## Crystals of space group Pmn2_1 that contain silicon: lattice parameter a and density

I ran PET-OMAD-S calculations in UPET 0.3.1 on 17 crystals of space group Pmn2_1 that contain silicon to get their lattice parameter a and density. The table gives the results. The mean atomic mass is not a result of the calculations. It follows directly from the formula.

```
crystal   mean atomic mass (u)   a (Å)  density (g/cm³)
SiGeO4                    27.5  2.7824             5.28
HfTiSiC                   66.6  3.0449             8.42
WSiC2                     59.0  3.0751             8.52
Si3C                      24.1  3.3302             2.74
NiPdSi2                   55.3  3.3729             6.92
Ir2SiGe                  121.3  3.3985            13.71
NiPtSi2                   77.5  3.5235             9.58
PtIrSiGe                 122.0  3.5996            13.45
HfTiSi2                   70.6  3.6804             7.51
ZrVSi2                    49.6  3.7474             5.48
LaTiSi2                   60.7  3.7865             5.30
ZrNiSi2                   51.5  3.8915             6.10
TiNiSiGe                  51.8  3.9094             6.46
TiPdSi2                   52.6  3.9761             6.21
ZrPdSi2                   63.5  4.0286             6.85
ZrPtSi2                   85.6  4.0785             9.21
Si2Ge3Pb                  80.2  4.0914             5.50
```

Of all entries, Si2Ge3Pb comes out with the largest lattice parameter a (4.0914 Å), while SiGeO4 has the smallest (2.7824 Å). Knowing the mean atomic mass of a crystal in this table tells me little about its lattice parameter a. Averaged over the 3 crystals that contain carbon, the lattice parameter a is 3.1501 Å. For the rest it is 3.7048 Å. In the series ZrNiSi2 3.8915 Å, ZrPdSi2 4.0286 Å, ZrPtSi2 4.0785 Å, where only one element changes down its group, the lattice parameter a increases every time.